We calculate the volume per atom and density of 9 crystals that contain carbon with PBE in VASP and collect the values in the table below. The mean atomic mass does not come from the calculations. It follows from the formula. We expect slightly too large volumes from PBE, and therefore slightly too low densities.

```json
[
  {"crystal": "Zr3C2 (P-62m)", "volume per atom (Å³)": 25.1, "mean atomic mass (u)": 60, "density (g/cm³)": 3.9},
  {"crystal": "CdSb2C (P3m1)", "volume per atom (Å³)": 24.7, "mean atomic mass (u)": 92, "density (g/cm³)": 6.2},
  {"crystal": "Si2C (F-43m)", "volume per atom (Å³)": 17.8, "mean atomic mass (u)": 23, "density (g/cm³)": 2.1},
  {"crystal": "P5C (P-62m)", "volume per atom (Å³)": 14.0, "mean atomic mass (u)": 28, "density (g/cm³)": 3.3},
  {"crystal": "Zr2C3 (P-3m1)", "volume per atom (Å³)": 11.6, "mean atomic mass (u)": 44, "density (g/cm³)": 6.2},
  {"crystal": "Pt2C3 (R-3c)", "volume per atom (Å³)": 11.6, "mean atomic mass (u)": 85, "density (g/cm³)": 12.2},
  {"crystal": "ZnC (P2_13)", "volume per atom (Å³)": 10.7, "mean atomic mass (u)": 39, "density (g/cm³)": 6.0},
  {"crystal": "TiC2 (Cmcm)", "volume per atom (Å³)": 8.2, "mean atomic mass (u)": 24, "density (g/cm³)": 4.9},
  {"crystal": "SiC5 (P-6m2)", "volume per atom (Å³)": 7.3, "mean atomic mass (u)": 15, "density (g/cm³)": 3.3}
]
```

The density ranges from 2.1 g/cm³ for Si2C to 12.2 g/cm³ for Pt2C3. The table shows a tendency for the density to increase with the mean atomic mass.

Zr3C2 breaks the pattern relative to ZnC. Its mean atomic mass is higher (60 u against 39 u), and still its density is lower (3.9 g/cm³ against 6.0 g/cm³). The volume per atom explains the result. For Zr3C2 it is 25.1 Å³, for ZnC only 10.7 Å³. This difference more than makes up for the heavier atoms of Zr3C2, so Zr3C2 has the lower density.